Density of states near the Fermi level and work function in a set of films with (001) faces

The table below lists the density of states near the Fermi level and work function of 7 films with (001) faces, all of which were calculated with PBEsol in GPAW. Before these calculations, the structures of the crystals had been relaxed with a different method, r2SCAN.

```
crystal	crystal structure	film	DOS within 0.2 eV of the Fermi level (states/eV per atom)	work function (eV)
GaP(001)	rock salt	5.1 Å	0.64	5.293
TaAg(001)	P4/nmm	12.1 Å	1.26	4.637
PtSn4(001)	Ccce	12.8 Å	0.47	4.239
Ta8Au(001)	I4/mmm	6.8 Å	1.14	4.129
TiTa2C3(001)	Immm	14.0 Å	0.32	4.114
YSb(001)	rock salt	9.2 Å	0.13	3.951
YS(001)	rock salt	16.4 Å	0.40	2.528
```

The density of states near the Fermi level and the work function appear to be linked, since a higher density of states near the Fermi level generally comes with a larger work function in this set. Not all crystals fit this pattern, as the case of TaAg(001) and GaP(001) shows: the density of states near the Fermi level of TaAg(001) is higher (1.26 states/eV per atom against 0.64 states/eV per atom), while its work function is smaller (4.637 eV against 5.293 eV).